## Computed volume per atom, density and formation energy in crystals that contain gallium

Calculations with SevenNet-l3i5 in SevenNet give the volume per atom, density and formation energy of the 9 crystals that contain gallium listed here. The column for mean atomic mass is derived from the formula rather than from the calculations.

| crystal | structure | volume per atom (Å³) | density (g/cm³) | mean atomic mass (u) | formation energy (eV/atom) |
|---|---|---|---|---|---|
| AlGaIn2P4 | R3m | 23.5 | 4.0 | 56 | -0.35 |
| Al2GaIn5P8 | Fmm2 | 24.3 | 4.0 | 59 | -0.36 |
| YScGaN3 | Cm | 14.4 | 4.7 | 41 | -1.17 |
| LaAl2Ga2 | P-3m1 | 23.2 | 4.8 | 66 | -0.38 |
| Y2GaN3 | P3m1 | 16.3 | 4.9 | 48 | -1.06 |
| Sc4Al2GaInN8 | Cmmm | 10.8 | 5.1 | 33 | -1.17 |
| AlGa2N3 | R3 | 11.4 | 5.1 | 35 | -0.82 |
| AlGaInBN4 | Pm | 10.8 | 5.3 | 35 | -0.50 |
| Ga3In2Sb5 | C2 | 32.3 | 5.4 | 105 | -0.13 |

Of the crystals listed, 5 contain nitrogen. Their mean formation energy is -0.94 eV/atom, while that of the others is -0.30 eV/atom. Crystals with a higher formation energy tend to have a larger volume per atom as well. The trend does not hold everywhere. Compared with YScGaN3, AlGaInBN4 has a higher formation energy (-0.50 eV/atom against -1.17 eV/atom), but its volume per atom is smaller (10.8 Å³ against 14.4 Å³).